Summary of maximum gap near the Fermi level, substitution energy and change in volume per atom for arsenic-doped crystals

For 7 arsenic-doped crystals we calculated the maximum gap near the Fermi level, substitution energy and change in volume per atom with r2SCAN+D3(BJ), running VASP 6.6.1, and the results are summarised below.

```
crystal  crystal structure                      defect  max. gap near the Fermi level (eV)  substitution energy (eV)  change in volume (%)
WMo3S8                Pmm2  As-doped, cell of 24 atoms                               0.604                     2.050                -0.164
Ga3Se2S               P3m1  As-doped, cell of 36 atoms                               0.847                     1.747                -0.565
GaSe                   R3m  As-doped, cell of 28 atoms                               1.024                     1.527                -1.202
Bi2Te3                R-3m  As-doped, cell of 35 atoms                               0.627                     1.170                -2.071
SbI3                   R-3  As-doped, cell of 32 atoms                               2.206                     0.764                -1.193
Se                  P3_221  As-doped, cell of 27 atoms                               0.523                     0.321                -1.974
BiI                   C2/m  As-doped, cell of 24 atoms                               0.988                     0.117                -1.336
```

Of these crystals, As-doped SbI3 has the largest maximum gap near the Fermi level, at 2.206 eV, whilst As-doped Se has the smallest maximum gap near the Fermi level, at 0.523 eV. In this table there is no clear relation between change in volume per atom and maximum gap near the Fermi level. For As-doped GaSe and As-doped SbI3 the change in volume per atom is almost equal (-1.202 %, -1.193 %), whereas the maximum gap near the Fermi level is 1.024 eV for one and 2.206 eV for the other. The energies are for neutral defects, taking the pure elements as the source and sink of atoms.